## Crystals that contain oxygen: calculated minimum direct gaps

For 11 crystals that contain oxygen, the minimum direct gaps were calculated with PBEsol+D3(BJ). The program used was SIESTA 5.4.2. The table below shows the results. All structures had first been relaxed with r2SCAN. The properties were then calculated with another method. Only the mean atomic mass does not come from the calculations. It is computed from the formula.

<table>
<tr><th>crystal</th><th>mean atomic mass (u)</th><th>minimum direct gap (eV)</th></tr>
<tr><td>MgBi2O6 (P4_2/mnm)</td><td>59.81</td><td>0.566</td></tr>
<tr><td>MgZnCd2O4 (Cmc2_1)</td><td>47.31</td><td>0.587</td></tr>
<tr><td>Ba2Sb2O5 (P2_1/c)</td><td>66.46</td><td>1.667</td></tr>
<tr><td>LaSO (Cmce)</td><td>62.32</td><td>1.932</td></tr>
<tr><td>Ga2O3 (C2/m)</td><td>37.49</td><td>2.134</td></tr>
<tr><td>ZnAlInO4 (Imma)</td><td>38.74</td><td>2.189</td></tr>
<tr><td>KIO3 (R3m)</td><td>42.80</td><td>2.408</td></tr>
<tr><td>ZnSiO3 (R3m)</td><td>28.29</td><td>2.670</td></tr>
<tr><td>Ba3BPO7 (P6_3mc)</td><td>47.15</td><td>3.619</td></tr>
<tr><td>MgSiO3 (R3c)</td><td>20.08</td><td>5.521</td></tr>
<tr><td>AlPO4 (P3_121)</td><td>20.33</td><td>5.850</td></tr>
</table>

As a rule of thumb for this table, the higher the mean atomic mass, the smaller the minimum direct gap. Not every pair of crystals follows it. Compare Ba3BPO7 and Ga2O3. Ba3BPO7 has the higher mean atomic mass, 47.15 u against 37.49 u. Its minimum direct gap, however, is larger: 3.619 eV against 2.134 eV. The largest minimum direct gap in the table belongs to AlPO4 (5.850 eV), and the smallest to MgBi2O6 (0.566 eV).